Results for crystals that contain iodine: band gaps

This page collects calculated band gaps for 8 crystals that contain iodine. The calculations used PBE as implemented in FLEUR MaX-R8.1. Structures come from an earlier relaxation with PBE+D3(BJ). Unlike the other columns, the mean atomic mass needs no calculation and follows from the formula.

```
crystal,structure,band gap (eV),mean atomic mass (u)
TaBiI,P3m1,0.00,172
NbBiI,P3m1,0.00,143
WAsI,P-6m2,0.00,129
TaAsI,P3m1,0.00,128
CuI,P3m1,1.58,95
SbI3,R-3,2.00,126
Sb2I3Cl3,P31m,2.20,91
BeIBr,Ima2,4.45,72
```

Crystals with a larger band gap mostly have a lower mean atomic mass. Compare SbI3 and CuI: the band gap of SbI3 is larger (2.00 eV against 1.58 eV), while its mean atomic mass of 126 u is higher than the 95 u of CuI.